**Table of formation energy, mean nearest-neighbour distance and density for crystals of space group P3m1**

For 14 crystals of space group P3m1, the formation energy, mean nearest-neighbour distance and density were calculated with SevenNet-l3i5, using SevenNet, and are collected in the table. The mean atomic mass was obtained from the formula, not from the calculations.

| crystal | formation energy (eV/atom) | mean nearest-neighbour distance (Å) | mean atomic mass (u) | density (g/cm³) |
|---|---|---|---|---|
| Re7Mo3 | 0.1160 | 2.764 | 159.1 | 17.042 |
| ZnHgSe2 | −0.4232 | 2.557 | 106.0 | 6.482 |
| TiTa3Al2C2 | −0.6400 | 2.334 | 83.6 | 9.645 |
| HfTiCN | −1.2326 | 2.218 | 63.1 | 9.350 |
| Si7Ge9 | 0.0240 | 2.419 | 53.1 | 3.967 |
| ZnSnN2 | 0.1064 | 2.071 | 53.0 | 6.237 |
| MgZn2Cd3O6 | −1.3787 | 2.079 | 49.0 | 5.559 |
| Al2WMoN4 | −0.6130 | 1.924 | 48.7 | 7.034 |
| Si7Ge5 | 0.0132 | 2.401 | 46.6 | 3.572 |
| BaTiO3 | −2.5611 | 2.142 | 46.6 | 5.465 |
| Al2GaInN4 | −0.7539 | 1.945 | 36.8 | 5.012 |
| Mg2CdO3 | −2.0263 | 2.023 | 34.8 | 4.189 |
| Al2GaN3 | −1.1364 | 1.917 | 27.6 | 4.172 |
| AlBN2 | −0.9408 | 1.659 | 16.5 | 3.273 |

At the top of the range in mean nearest-neighbour distance stands Re7Mo3 with 2.764 Å. At the bottom stands AlBN2 with 1.659 Å. In general, the mean atomic mass is higher where the mean nearest-neighbour distance is larger. An exception is seen for Si7Ge5 and ZnSnN2: Si7Ge5 has the larger mean nearest-neighbour distance of the two (2.401 Å against 2.071 Å), yet its mean atomic mass is lower (46.6 u against 53.0 u). Against the tendency as well, a mean atomic mass of 53.1 u is computed for Si7Ge9, which is lower than the 83.6 u of TiTa3Al2C2, although the mean nearest-neighbour distance of Si7Ge9 (2.419 Å) is larger than that of TiTa3Al2C2 (2.334 Å).